This entry collects density and volume per atom of 12 crystals that contain germanium, each obtained with SevenNet-0 in SevenNet.

| crystal | density (g/cm³) | volume per atom (Å³) |
|---|---|---|
| GeSnSb4Te8 (Cm) | 5.67 | 35.561 |
| Si3Ge4Sn (I-42m) | 4.38 | 23.392 |
| Si4Ge (R3m) | 2.93 | 20.980 |
| LiYZn4Ge4 (P4mm) | 5.66 | 19.005 |
| Si3GeO8 (Fmm2) | 2.11 | 18.709 |
| Si3Ge2C (P3m1) | 3.89 | 17.202 |
| Pd3IrSi3Ge (Pm) | 9.11 | 15.228 |
| Ti2Ni2SiGe (Pmn2_1) | 6.38 | 13.608 |
| LaNbSiGeO8 (I-4m2) | 5.06 | 12.595 |
| MgGeO3 (C2/c) | 4.26 | 11.309 |
| Si3Ge2SnN8 (C2) | 4.84 | 11.282 |
| Li2MgGeO4 (C2/m) | 3.97 | 9.140 |

No clear link between density and volume per atom appears among these crystals. The mean atomic mass in u over the volume per atom in Å³ gives the density up to a factor. That factor is 1.6605 for g/cm³. The volumes per atom span 9.140 Å³ (Li2MgGeO4) to 35.561 Å³ (GeSnSb4Te8).